The table lists density and formation energy for 14 crystals of space group I-4m2. All values were calculated with PET-OMat-S in UPET 0.3.1.

```
crystal,density (g/cm³),formation energy (eV/atom)
CdHg4S5,6.660,-0.2271
TiNbCN,6.490,-1.0619
MgHg4Se5,6.762,-0.3997
Si4Ge5Sn,4.222,0.0559
VFeNiSi,7.020,-0.3749
CaCoPdSb2,6.769,-0.4390
NbNiSi2,6.340,-0.3669
In3As2P,5.091,-0.2278
MgZn2Hg2Te5,5.939,-0.4161
Zn2HgTe3,6.206,-0.3587
WMoC,12.772,-0.0147
CaZnNiP2,4.719,-0.6076
RbMnTe2,4.655,-0.4938
CsGa3,5.219,-0.1586
```

Is formation energy related to density in this table? Not in any clear way. The highest density in the table belongs to WMoC. The lowest belongs to Si4Ge5Sn. These results say nothing about whether each crystal can be made. Some of them exist only on paper.